The band gaps of crystals of space group C2

I ran r2SCAN calculations in VASP for 10 crystals of space group C2, and the table collects the resulting band gaps. The structures themselves come from an earlier relaxation with PBE. I include the mean atomic mass for reference. It depends only on the formula.

\begin{tabular}{lrr}
\hline
crystal & band gap (eV) & mean atomic mass (u) \\
\hline
LaB3O6 & 5.4 & 26.73 \\
ScB3O6 & 4.8 & 17.34 \\
Al3As2PO12 & 4.7 & 25.21 \\
LaLuTa2O8 & 4.5 & 66.98 \\
Y2TaNbO8 & 4.1 & 48.30 \\
LaTa2AlO8 & 3.9 & 54.65 \\
SrZrAl6O12 & 3.7 & 26.64 \\
Ca2WMoO8 & 3.6 & 40.66 \\
In6SbAsP4 & 0.4 & 84.12 \\
Cu3Pt7 & 0.0 & 155.62 \\
\hline
\end{tabular}

LaB3O6 has the largest band gap here (5.4 eV), while Cu3Pt7 sits at the other end with 0.0 eV. I see a general tendency for the mean atomic mass to be lower when the band gap is larger. It is a tendency, not a law. LaLuTa2O8 and SrZrAl6O12 break the pattern. With 4.5 eV, LaLuTa2O8 has the larger band gap (against 3.7 eV for SrZrAl6O12), while its mean atomic mass of 66.98 u is higher than the 26.64 u of SrZrAl6O12. LaB3O6 and Al3As2PO12 also go against the trend. With 5.4 eV, the band gap of LaB3O6 is larger than the 4.7 eV of Al3As2PO12, but its mean atomic mass is higher, at 26.73 u compared with 25.21 u.